**Films with (10-10) faces, computed surface energy and density of states near the Fermi level**

This table covers 12 films with (10-10) faces. The columns give surface energy and density of states near the Fermi level, calculated with PBEsol in Quantum ESPRESSO 7.5.

```
crystal          crystal structure    film  surface energy (J/m²)  DOS within 0.2 eV of the Fermi level (states/eV per atom)
Ta2NbN3(10-10)               P-62c  13.5 Å                   3.46                                                       0.38
CrFe2(10-10)                 P-3m1   6.9 Å                   3.34                                                       1.27
MoB2(10-10)               P6_3/mmc   5.0 Å                   2.81                                                       0.47
CsC8(10-10)                 P6/mmm  17.2 Å                   2.60                                                       0.40
PtRh(10-10)                   R-3m   5.5 Å                   2.43                                                       1.83
HfTiN2(10-10)                P-3m1   7.9 Å                   1.89                                                       0.40
CoNi2Si6(10-10)              P-3m1  13.0 Å                   1.83                                                       0.31
Sc2Al(10-10)              P6_3/mmc  16.8 Å                   1.57                                                       1.08
WN(10-10)                NiAs type   4.9 Å                   1.41                                                       0.41
Y(10-10)                       hcp   9.3 Å                   1.08                                                       1.97
CuAuSn2(10-10)               P-3m1   3.7 Å                   0.71                                                       0.54
PtTe2(10-10)             CdI2 type   7.0 Å                   0.54                                                       0.19
```

In this table, the density of states near the Fermi level does not follow the surface energy in any clear way. The surface energy is highest for Ta2NbN3(10-10) (3.46 J/m²) and lowest for PtTe2(10-10) (0.54 J/m²).